**Overview of the defect formation energy and maximum shift of a host atom of point defects in crystals that contain selenium**

This table gives the defect formation energy and maximum shift of a host atom of 10 point defects in crystals that contain selenium. All values were calculated with SevenNet-0+D3(BJ) using SevenNet 0.13.0.

| crystal | crystal structure | defect | defect formation energy (eV) | max. shift of a host atom (Å) |
|---|---|---|---|---|
| CdSe | wurtzite | F interstitial, cell of 37 atoms | -2.129 | 0.24 |
| Rb4TiSe4 | P-43m | Rb interstitial, cell of 37 atoms | -0.417 | 0.57 |
| In2SeS | P-3m1 | S-on-Se antisite, −1.5% biaxial strain in the (0001) plane, cell of 32 atoms | -0.263 | 0.04 |
| W4Se3S5 | Cm | Se-on-S antisite (site 5 of 5), cell of 24 atoms | 0.563 | 0.07 |
| Bi2Sb2Se3S3 | R3m | Se-on-Bi antisite (next to 3 S and 3 Se), cell of 30 atoms | 1.286 | 0.26 |
| TiSnSe4 | P3m1 | Sn vacancy, cell of 23 atoms | 2.356 | 1.36 |
| SnSe2 | CdI2 type | Se-on-Sn antisite, cell of 27 atoms | 2.438 | 0.05 |
| Cd3Hg2Se2S3 | R3m | Se vacancy (next to 4 Cd), cell of 39 atoms | 2.491 | 0.65 |
| WMo3SeS7 | P3m1 | S-on-W antisite, cell of 48 atoms | 4.633 | 0.22 |
| MoSeS | P-6m2 | Mo vacancy (next to 6 S), cell of 23 atoms | 5.420 | 0.05 |

The defect formation energies show no clear dependence on the maximum shifts of a host atom in this table. The defect formation energy ranges from -2.129 eV for the F interstitial in CdSe to 5.420 eV for the Mo vacancy in MoSeS. The defects are neutral, and their energies are for atoms exchanged with the pure elements.